### Computed Young's modulus and density for a set of crystals of space group I4mm that contain platinum

In this example we consider 9 crystals of space group I4mm that contain platinum. For each of them the Young's modulus and density were calculated at the EAM level using LAMMPS, and the results are collected in the following table.

```
crystal,Young's modulus (GPa),density (g/cm³)
CoPdPt,190.0,14.699
Fe2Co2Ni3Pt,151.8,10.979
Au6Pt6WMo3,85.8,17.730
CoNiPt,154.2,14.396
Fe2Co6Ni6PdPt,164.0,10.117
Au3Pt3WMo,85.2,18.203
FeNi3Pt,121.5,12.271
AgAu5Pt6,110.3,19.556
Au6Pt6W3Mo,83.6,18.673
```

In most cases, a crystal whose density is higher has a Young's modulus that is lower. Not every crystal fits this picture. For CoPdPt the density is 14.699 g/cm³, which is higher than the 10.979 g/cm³ of Fe2Co2Ni3Pt, but for Fe2Co2Ni3Pt the Young's modulus is 151.8 GPa, and that of CoPdPt, 190.0 GPa, is higher. Of the crystals in the table, 4 contain cobalt. Their mean Young's modulus is 165.0 GPa, whereas the remaining crystals have a mean of 97.3 GPa. Among these crystals, the Young's modulus is highest for CoPdPt and lowest for Au6Pt6W3Mo, with values of 190.0 GPa and 83.6 GPa respectively.